We report the band gap and surface energy of 16 films that contain oxygen. Each value was calculated with PBE, as implemented in SIESTA.

```
crystal         crystal structure    film  band gap (eV)  surface energy (J/m²)
IrO2(100)                  rutile   9.1 Å           0.00                  2.114
Ti2SO(010)                   Imm2   9.2 Å           0.00                  1.740
HfO2(100)                P4_2/nmc   9.0 Å           3.19                  1.519
MgSiO3(11-20)                 R-3   9.6 Å           3.48                  1.452
YScO3(11-20)                 P3m1   7.1 Å           3.23                  1.277
Y2ScNbO7(010)                  Cm   9.6 Å           3.72                  1.215
MgBe3O4(11-20)               P3m1   4.3 Å           3.90                  1.210
CuScO2(11-20)            P6_3/mmc   8.1 Å           2.24                  1.102
MgO(001)                rock salt   4.2 Å           3.57                  1.010
NaLuO2(001)              I4_1/amd  10.1 Å           3.11                  0.869
CuO(101)                 P4_2/mmc   7.6 Å           0.00                  0.805
GaCoAgO3(100)              Pmn2_1   4.0 Å           0.00                  0.565
YTaPb2O6(010)                Amm2   6.2 Å           3.31                  0.559
Na2HgO2(100)               I4/mmm   3.5 Å           1.83                  0.537
TiNbO4(100)                  Cmmm   6.6 Å           0.00                  0.518
BaWO4(110)               I4_1/amd  11.3 Å           4.19                  0.459
```

In this table, the band gap and the surface energy vary largely independently of each other. IrO2(100) has the highest surface energy in the table, and BaWO4(110) has the lowest surface energy.